The maximum atomic spin moment and maximum gap near the Fermi level given below were computed for 10 point defects in crystals that contain oxygen at the LDA level, with SIESTA 5.4.2 used for all runs. Structural relaxation was done separately with PBE, and the relaxed structures were used as input.

```
crystal     crystal structure                                      defect  max. spin moment of an atom (μB)  max. gap near the Fermi level (eV)
BaSrSb4O12               P2/m  Sb vacancy (site 2 of 2), cell of 35 atoms                             0.839                               1.690
Zr3HfO8                 P-4m2                                    16.7% Ta                             0.513                               3.719
NaYC2O6                    C2                   B-doped, cell of 30 atoms                             0.417                               4.317
GaBO3                    R-3c                 B vacancy, cell of 39 atoms                             0.838                               2.675
Li2TaNbO6                  R3                Nb vacancy, cell of 39 atoms                             0.945                               2.967
AlGaO3                     Cm                                     8.33% N                             0.703                               2.074
ScIn3O6                    R3  In vacancy (site 1 of 3), cell of 29 atoms                             0.524                               1.731
TiO2                   P3_121                   N-doped, cell of 27 atoms                             0.712                               2.142
YTaO4                    P2/c                                     12.5% N                             0.638                               2.575
GaInO3                    R3c                Ga vacancy, cell of 39 atoms                             0.415                               1.388
```

When maximum gap near the Fermi level is compared with maximum atomic spin moment, no clear pattern is found for these crystals. Of all entries, B-doped NaYC2O6 has the largest maximum gap near the Fermi level, at 4.317 eV, while the Ga vacancy in GaInO3 has the smallest maximum gap near the Fermi level, at 1.388 eV.